Calculated values of change in volume per atom, substitution energy and density of states near the Fermi level for 11 point defects in crystals that contain ruthenium follow. Method: r2SCAN, program: VASP.

```json
[
  {"crystal": "Al7CuRu8", "crystal structure": "I4/mmm", "defect": "In-doped, cell of 32 atoms", "change in volume (%)": 1.7, "substitution energy (eV)": 2.1, "DOS within 0.4 eV of the Fermi level (states/eV per atom)": 0.8},
  {"crystal": "Al2CuRu", "crystal structure": "P4/mmm", "defect": "Si-doped, cell of 32 atoms", "change in volume (%)": -0.4, "substitution energy (eV)": 0.7, "DOS within 0.4 eV of the Fermi level (states/eV per atom)": 0.4},
  {"crystal": "RuO2", "crystal structure": "P4_2/mnm", "defect": "Ga-doped, cell of 24 atoms", "change in volume (%)": -0.3, "substitution energy (eV)": -1.4, "DOS within 0.4 eV of the Fermi level (states/eV per atom)": 0.6},
  {"crystal": "ThRu2Ge2", "crystal structure": "I4/mmm", "defect": "Bi-doped, cell of 25 atoms", "change in volume (%)": 2.8, "substitution energy (eV)": 2.0, "DOS within 0.4 eV of the Fermi level (states/eV per atom)": 0.4},
  {"crystal": "TiRuO4", "crystal structure": "Cmmm", "defect": "In-doped, cell of 24 atoms", "change in volume (%)": 2.9, "substitution energy (eV)": 5.0, "DOS within 0.4 eV of the Fermi level (states/eV per atom)": 0.3},
  {"crystal": "TaRu3", "crystal structure": "Cu3Au type", "defect": "Mo-doped, cell of 32 atoms", "change in volume (%)": -0.4, "substitution energy (eV)": 0.8, "DOS within 0.4 eV of the Fermi level (states/eV per atom)": 1.0},
  {"crystal": "ScRu", "crystal structure": "CsCl type", "defect": "Mn-doped, cell of 32 atoms", "change in volume (%)": -1.1, "substitution energy (eV)": 1.0, "DOS within 0.4 eV of the Fermi level (states/eV per atom)": 0.8},
  {"crystal": "TiTaRu2", "crystal structure": "P4/mmm", "defect": "Nb-doped, cell of 32 atoms", "change in volume (%)": 0.6, "substitution energy (eV)": 1.4, "DOS within 0.4 eV of the Fermi level (states/eV per atom)": 1.0},
  {"crystal": "TaNb2Ru2W", "crystal structure": "P4mm", "defect": "Bi-doped, cell of 24 atoms", "change in volume (%)": 1.4, "substitution energy (eV)": 2.9, "DOS within 0.4 eV of the Fermi level (states/eV per atom)": 0.8},
  {"crystal": "Ru2B3", "crystal structure": "P6_3/mmc", "defect": "Ag-doped, cell of 40 atoms", "change in volume (%)": 1.2, "substitution energy (eV)": 4.4, "DOS within 0.4 eV of the Fermi level (states/eV per atom)": 0.2},
  {"crystal": "RuB2", "crystal structure": "Pmmn", "defect": "Ni-doped, cell of 24 atoms", "change in volume (%)": -1.2, "substitution energy (eV)": 1.6, "DOS within 0.4 eV of the Fermi level (states/eV per atom)": 0.3}
]
```

The substitution energy is highest for In-doped TiRuO4 at 5.0 eV and lowest for Ga-doped RuO2 at -1.4 eV. As a rule, the entries with higher substitution energies also show larger changes in volume per atom. The trend breaks for Ni-doped RuB2 and Ga-doped RuO2. Although the substitution energy of Ni-doped RuB2 is higher, at 1.6 eV against -1.4 eV, its change in volume per atom of -1.2 % is smaller than the -0.3 % of Ga-doped RuO2. Defect energies are for neutral defects, with atoms exchanged with the pure elements.